We consider 7 crystals of space group P4/mmm that contain silver. Their lattice parameter a, maximum zone-centre phonon frequency without LO shift and density were calculated with VASP 6.6.1 at the r2SCAN level and are listed below.

```
crystal  a (Å)  max. phonon at Γ, no LO shift (cm⁻¹)  density (g/cm³)
SrAgO2   4.202                                   560             6.36
AgHgO    3.560                                   489             9.94
AgAuO    3.313                                   451            11.07
TiAl2Ag  4.086                                   342             5.46
CuAgPt2  3.865                                   205            15.59
Ag2BrCl  4.016                                   158             6.04
La2CuAg  3.725                                   114             7.21
```

Sorting the crystals by maximum zone-centre phonon frequency without LO shift gives no recognizable order in the lattice parameter a.